# Computed lattice parameter a and density of selected crystals of space group I-4 that contain sulfur

For 10 crystals of space group I-4 that contain sulfur, the lattice parameter a and density were calculated with SevenNet at the SevenNet-l3i5 level and are given in the table. The column of mean atomic mass is derived from the formula of each crystal rather than calculated.

| crystal | a (Å) | mean atomic mass (u) | density (g/cm³) |
|---|---|---|---|
| InAg2BS4 | 5.70 | 58.7 | 4.7 |
| ZnAg2SnS4 | 5.85 | 66.0 | 4.6 |
| NiCu2SnS4 | 5.38 | 54.1 | 4.6 |
| ZnCuAgSnS4 | 5.61 | 60.5 | 4.6 |
| Cu2ZnSnS4 | 5.46 | 54.9 | 4.5 |
| ZnAg2SiS4 | 5.73 | 54.7 | 4.2 |
| AlGaAg2S4 | 5.77 | 55.1 | 4.2 |
| Sc2CdS4 | 5.84 | 47.2 | 2.8 |
| LiZnPS4 | 5.81 | 33.1 | 2.5 |
| LiSiBS4 | 5.51 | 24.9 | 2.2 |

Comparing the lattice parameter a with the density for these crystals gives no clear relation. For the 3 crystals that contain copper, the mean lattice parameter a is 5.48 Å. The rest have a mean of 5.74 Å.

ZnAg2SnS4 and Sc2CdS4 differ little in lattice parameter a (5.85 Å against 5.84 Å) but clearly in density (4.6 g/cm³ against 2.8 g/cm³). ZnAg2SnS4 has the largest lattice parameter a (5.85 Å) and NiCu2SnS4 the smallest (5.38 Å).